I ran PBE+U calculations in VASP for 8 crystals that contain silicon, and the table below gives the band gap on the k-point mesh, maximum atomic spin moment and formation energy that came out of them. Zero stands for any gap under 0.1 eV.

```
crystal       structure  gap on the k-point mesh (eV)  max. spin moment of an atom (μB)  formation energy (eV/atom)
BaFeSiO4           Pnma                          3.00                               3.7                      −2.846
LiVSi2O6           C2/c                          2.37                               1.9                      −2.981
La3V5SiO14           P1                          1.69                               1.9                      −3.063
Li5Mn3Si2O10         P1                          1.14                               4.6                      −2.459
LiNiSiO4           Imma                          0.27                               1.2                      −2.253
CaGd3Pt2Si6      P6/mmm                          0.00                               7.0                       0.047
RbGd2Si4           Ima2                          0.00                               7.0                      −0.189
EuRh6Si4          P-6m2                          0.00                               6.7                      −0.885
```

If you separate out the 5 crystals that contain oxygen, their mean maximum atomic spin moment is 2.7 μB, against 6.9 μB for the remaining ones. The maximum atomic spin moment follows the formation energy fairly well, in the sense that crystals whose formation energy is higher mostly have a larger maximum atomic spin moment too. An example that does not follow the pattern is LiNiSiO4, whose formation energy of −2.253 eV/atom exceeds the −2.846 eV/atom of BaFeSiO4, while the maximum atomic spin moment of LiNiSiO4 (1.2 μB) is smaller than that of BaFeSiO4 (3.7 μB).